Below are r2SCAN+D3(BJ) results for 8 crystals of space group Imm2. The calculations were run in VASP 6.6.1 and give the formation energy, mean nearest-neighbour distance and density of each crystal.

| crystal | formation energy (eV/atom) | mean nearest-neighbour distance (Å) | density (g/cm³) |
|---|---|---|---|
| WSeS | -0.797 | 2.4435 | 8.465 |
| NbMo3S8 | -1.100 | 2.4098 | 4.859 |
| ScB7N8 | -0.820 | 1.4927 | 2.494 |
| ScB3N4 | -0.577 | 1.5173 | 2.631 |
| NbW3Se8 | -0.699 | 2.5370 | 8.472 |
| Ta3MoSe8 | -0.872 | 2.5710 | 8.067 |
| VW3Se8 | -0.648 | 2.5097 | 8.397 |
| NbW3S8 | -1.047 | 2.4111 | 6.843 |

Sorting by mean nearest-neighbour distance roughly sorts the crystals by density as well. Where the mean nearest-neighbour distance is larger, the density is usually higher. Compare Ta3MoSe8 with WSeS. The mean nearest-neighbour distance is 2.5710 Å for Ta3MoSe8 and 2.4435 Å for WSeS. The density, however, is 8.067 g/cm³ for Ta3MoSe8 and 8.465 g/cm³ for WSeS, so that of Ta3MoSe8 is lower.

The mean nearest-neighbour distance of Ta3MoSe8 is the largest in this set, at 2.5710 Å. At the other end, ScB7N8 has a mean nearest-neighbour distance of 1.4927 Å. WSeS and NbMo3S8 have nearly the same mean nearest-neighbour distance, at 2.4435 Å and 2.4098 Å. Their densities differ clearly, at 8.465 g/cm³ and 4.859 g/cm³.